The table below lists the densities of states near the Fermi level of 9 crystals of two elements, as calculated with MS2 in VASP. Before these calculations, the structures were relaxed with a different method, PBEsol. Unlike the other columns, the mean atomic mass is not calculated but obtained from the formula of each crystal.

| crystal | mean atomic mass (u) | DOS within 0.2 eV of the Fermi level (states/eV per atom) |
|---|---|---|
| MoC2 (P6_222) | 40.0 | 0.35 |
| NiGe (Pnma) | 65.7 | 0.29 |
| In3Sn (Pmmn) | 115.8 | 0.51 |
| Nb3Ir (Pm-3n) | 117.7 | 0.62 |
| Ni3Pb2 (R-3m) | 118.1 | 0.71 |
| In4Au (C2/m) | 131.2 | 0.39 |
| HgSe (P3_121) | 139.8 | 0.38 |
| LaIr5 (P6/mmm) | 183.3 | 1.25 |
| Ta3Au (Pm-3n) | 185.0 | 1.40 |

A general tendency may be observed here: the higher the mean atomic mass, the higher, as a rule, the density of states near the Fermi level. One exception is HgSe. Its mean atomic mass of 139.8 u exceeds the 117.7 u of Nb3Ir, while its density of states near the Fermi level, at 0.38 states/eV per atom, is lower than that of Nb3Ir, at 0.62 states/eV per atom. Among these crystals, Ta3Au has the highest density of states near the Fermi level and NiGe the lowest.